Point defects in crystals that contain indium: substitution energy and change in volume per atom

This table summarizes substitution energy and change in volume per atom of 13 point defects in crystals that contain indium, as computed at the MACE-MPA-0 level with MACE 0.3.16.

```
crystal     crystal structure                                                             defect  substitution energy (eV)  change in volume (%)
In2AsN                    R3m  O-doped, −2% biaxial strain in the (0001) plane, cell of 28 atoms                      -2.7                 0.154
In4CN3                  Pm-3m                                          P-doped, cell of 32 atoms                      -1.5                 3.289
InCuSe2                 I-42d                                         Ca-doped, cell of 32 atoms                      -2.1                 3.539
AlGaIn2O6               P-6m2                                         Hg-doped, cell of 30 atoms                       4.2                 1.492
AlGa4InP6                P3m1                                         Ti-doped, cell of 36 atoms                       0.2                 0.240
InN               zinc blende                                         Sn-doped, cell of 32 atoms                       0.3                -0.211
GaInP2                    R3m                                         Sn-doped, cell of 32 atoms                       0.7                -0.043
AlGaInN3                 P3m1                                         Ge-doped, cell of 24 atoms                       2.6                 1.340
AlInIr6                P4/mmm                                         Co-doped, cell of 32 atoms                       0.2                -0.567
Ga2InSb2As              I-4m2                                         Hf-doped, cell of 30 atoms                       0.8                -0.429
In2AuSn2                 C222                                         Li-doped, cell of 30 atoms                       0.3                -0.316
GaIn3SbP3                 R3m                                         Cd-doped, cell of 32 atoms                       0.3                 1.146
AlGaInP3                 Imm2                                         Sb-doped, cell of 30 atoms                       0.9                 2.029
```

We see no systematic dependence of change in volume per atom on substitution energy here. Across the set, substitution energy spans -2.7 eV (O-doped In2AsN) to 4.2 eV (Hg-doped AlGaIn2O6). A mean substitution energy of 1.4 eV is found for the 7 crystals that contain gallium. The remaining crystals average -0.9 eV.

Only neutral defects are treated, and each energy refers to exchange of atoms with the pure elements.